**Calculated mean nearest-neighbour distance, density and lattice parameter c of crystals of space group P4/n**

For 6 crystals of space group P4/n, the mean nearest-neighbour distance, density and lattice parameter c were calculated with PET-MAD-S 1.6, using UPET 0.3.1, and are collected in the table below. The mean atomic mass is not a result of the calculations. It follows directly from the chemical formula.

```
crystal    mean atomic mass (u)  mean nearest-neighbour distance (Å)  density (g/cm³)   c (Å)
MoSO6                     28.00                                 1.59            3.786  8.6286
Pb5Br8Cl2                116.41                                 3.06            6.301  7.0123
CrMoO6                    30.49                                 1.70            3.809  8.8384
Ca5Br8Cl2                 60.70                                 2.92            3.650  6.7502
WMoO6                     46.97                                 1.80            5.708  8.1613
Ba5Br8Cl2                 93.12                                 3.23            4.358  7.2980
```

On the whole, the lattice parameter c and the mean atomic mass move in opposite directions: where the lattice parameter c is larger, the mean atomic mass is mostly lower. Compare Pb5Br8Cl2 with Ca5Br8Cl2: the lattice parameter c is larger for Pb5Br8Cl2 (7.0123 Å) than for Ca5Br8Cl2 (6.7502 Å), while the mean atomic mass of Pb5Br8Cl2 (116.41 u) is higher than that of Ca5Br8Cl2 (60.70 u). This is an exception to the tendency. With 8.8384 Å, the lattice parameter c of CrMoO6 is the largest in the table. The lattice parameter c of Ca5Br8Cl2, 6.7502 Å, is the smallest.